Listed are 14 crystals that contain beryllium with their volume per atom, formation energy and electronic permittivity, each calculated with PBEsol in VASP 6.6.1.

| crystal | volume per atom (Å³) | formation energy (eV/atom) | electronic relative permittivity |
|---|---|---|---|
| CsNaBeF4 (P6_3) | 17.7 | -3.0341 | 1.9 |
| RbNaBeF4 (P6_3) | 16.3 | -3.0211 | 1.8 |
| KBe2BO3F2 (R32) | 11.8 | -2.8832 | 2.2 |
| MgBe3O4 (Pm) | 8.1 | -2.6999 | 3.1 |
| ZnBe3O4 (Pm) | 8.0 | -2.4096 | 3.5 |
| BeMoO4 (F-43m) | 19.7 | -2.2912 | 2.6 |
| Be3CdO4 (Pm) | 9.5 | -2.1802 | 3.9 |
| Be4CdSe2S3 (R3m) | 17.2 | -0.8038 | 6.0 |
| ZnBe2N2 (P-3m1) | 7.7 | -0.7007 | 6.0 |
| BeS (NiAs type) | 12.1 | -0.6524 | 9.3 |
| Be2TeSe (I-42d) | 19.4 | -0.5510 | 7.0 |
| Zn3BeTe4 (P3m1) | 26.5 | -0.3605 | 8.4 |
| BeTe (wurtzite) | 22.1 | -0.3432 | 7.5 |
| MgBeC4 (Cmmm) | 11.0 | 0.6794 | 5.3 |

The electronic permittivity ranges from 1.8 for RbNaBeF4 to 9.3 for BeS. As a tendency, crystals whose electronic permittivity is higher also have a higher formation energy. An exception is BeS: its electronic permittivity is higher than that of MgBeC4 (9.3 against 5.3), yet its formation energy is lower (-0.6524 eV/atom against 0.6794 eV/atom).